## Table of Fermi velocity and density of states near the Fermi level, crystals that contain selenium

Calculations with LDA in FLEUR MaX-R8.1 were carried out for 9 crystals that contain selenium. The table gives the resulting Fermi velocity and density of states near the Fermi level. The structures used here are those obtained from a relaxation with r2SCAN+D3(BJ). The mean atomic mass is derived from the formula alone and does not come from the calculations.

| crystal | structure | mean Fermi velocity (×10⁵ m/s) | mean atomic mass (u) | DOS within 0.2 eV of the Fermi level (states/eV per atom) |
|---|---|---|---|---|
| GeSe2 | R-3m | 3.46 | 77 | 0.44 |
| NiSe2 | CdI2 type | 5.02 | 72 | 0.48 |
| TaSe2 | R3m | 2.64 | 113 | 0.82 |
| SnSe2 | R3m | 5.14 | 92 | 0.35 |
| PdSe2 | CdI2 type | 5.55 | 88 | 0.42 |
| TiSe2 | R3m | 1.81 | 69 | 0.64 |
| GeTeSe | P3m1 | 5.47 | 93 | 0.58 |
| ZrSe2 | R3m | 1.55 | 83 | 0.59 |
| ZrSe2 | fluorite | 2.83 | 83 | 0.71 |

PdSe2 shows the highest Fermi velocity, 5.55 ×10⁵ m/s, whereas ZrSe2 (R3m) shows the lowest, 1.55 ×10⁵ m/s. The Fermi velocity and the density of states near the Fermi level tend to move in opposite directions: where the Fermi velocity is higher, the density of states near the Fermi level is mostly lower. The tendency does not hold for TaSe2 and ZrSe2 (R3m). Although the Fermi velocity of TaSe2 is higher (2.64 ×10⁵ m/s, compared with 1.55 ×10⁵ m/s), its density of states near the Fermi level of 0.82 states/eV per atom is higher than the 0.59 states/eV per atom of ZrSe2 (R3m).